# Crystals that contain barium, calculated minimum direct gaps

We ran PBE calculations in GPAW for 15 crystals that contain barium. The table shows the resulting minimum direct gaps. The geometries come from an earlier relaxation with PBEsol. The column for mean atomic mass comes from the formula alone.

\begin{tabular}{lrrr}
\hline
crystal & structure & mean atomic mass (u) & minimum direct gap (eV) \\
\hline
BaGaBO3F2 & P6\_3/m & 37.98 & 5.66 \\
BaSrZrHfO6 & F-43m & 59.07 & 3.48 \\
BaZr3Pb2O9 & Amm2 & 64.63 & 3.41 \\
BaCaZr2O6 & Fm-3m & 45.59 & 3.28 \\
Ba2HfTiO6 & Amm2 & 59.70 & 3.15 \\
Ba2HfTiO6 & Pmm2 & 59.70 & 2.72 \\
BaLiTeF & P4/nmm & 72.72 & 2.64 \\
BaZrAl2O6 & P2\_1/m & 37.85 & 2.59 \\
BaTi2PbO6 & Pmm2 & 53.63 & 2.19 \\
BaSr2Ti3O9 & Cmmm & 40.01 & 2.08 \\
BaCaTi2O6 & I-42m & 36.91 & 2.04 \\
BaTe & rock salt & 132.47 & 1.88 \\
BaPbS2 & R-3m & 102.16 & 1.81 \\
BaSeS & Cc & 82.79 & 1.07 \\
BaAl2SnO6 & R32 & 40.60 & 0.38 \\
\hline
\end{tabular}

Of all entries, BaGaBO3F2 has the largest minimum direct gap, 5.66 eV. BaAl2SnO6 has the smallest one, 0.38 eV. Knowing the mean atomic mass tells little about the minimum direct gap here. BaGaBO3F2 has a mean atomic mass of 37.98 u and BaZrAl2O6 one of 37.85 u. Their minimum direct gap values, 5.66 eV and 2.59 eV, lie well apart.